# Crystals of two elements: density and volume per atom

In the unnamed code, with LDA+U, the density and volume per atom were calculated for 10 crystals of two elements, and the table reports the results. From the formula alone follows the mean atomic mass, which is therefore not a calculated quantity.

```
crystal,density (g/cm³),mean atomic mass (u),volume per atom (Å³)
NiO (R-3m),7.130,37.3,8.70
MgO (rock salt),3.721,20.2,8.99
Al4O5 (Cmcm),3.478,20.9,9.97
CdO (rock salt),8.572,64.2,12.44
Ag2O (Pn-3m),7.720,77.2,16.62
YGa3 (Cu3Au type),6.869,74.5,18.02
TiS2 (P4_2/mnm),3.252,37.3,19.06
NdGa3 (Cu3Au type),7.663,88.4,19.15
LaGa3 (Cu3Au type),7.005,87.0,20.63
TiSe2 (P4_2/mnm),5.161,68.6,22.07
```

Crystals with a larger volume per atom mostly have a higher mean atomic mass as well. An exception is TiS2 against Ag2O: TiS2 has the larger volume per atom of the two (19.06 Å³ against 16.62 Å³), yet its mean atomic mass of 37.3 u is lower than that of Ag2O (77.2 u).